## Table of maximum zone-centre phonon frequencies without LO shift for crystals that contain selenium

Below are calculated values of maximum zone-centre phonon frequencies without LO shift for 10 crystals that contain selenium. The calculations used SevenNet-0 in SevenNet 0.13.0. The column of mean atomic mass comes from the formula, not from the calculations.

```
crystal        structure  max. phonon at Γ, no LO shift (cm⁻¹)  mean atomic mass (u)
K2SeO              P-6m2                                   606                  43.3
CrMoSe2C2           P2/m                                   716                  55.0
Sc2Se3              Pnma                                   244                  65.4
ZrAl2PbSe6         I-42m                                   310                  82.6
MgSnTeSe            Ima2                                   272                  87.4
Cd4TeSeS2             Cm                                   228                  90.0
Y4NbBi2SbSe14       C2/m                                   212                  95.2
ZnHgTeSe            Pmm2                                   157                 118.1
Ag2Au2TeSe          Amm2                                   175                 136.0
Pb6Te3SeS2          P31m                                   191                 147.4
```

The maximum zone-centre phonon frequency without LO shift ranges from 157 cm⁻¹ for ZnHgTeSe to 716 cm⁻¹ for CrMoSe2C2. Where the maximum zone-centre phonon frequency without LO shift is higher, the mean atomic mass is mostly lower. Pb6Te3SeS2 has a higher maximum zone-centre phonon frequency without LO shift than ZnHgTeSe, at 191 cm⁻¹ against 157 cm⁻¹. Yet its mean atomic mass is higher, at 147.4 u against 118.1 u. Averaged over the 5 crystals that contain tellurium, the maximum zone-centre phonon frequency without LO shift is 205 cm⁻¹. Averaged over all others, it is 418 cm⁻¹.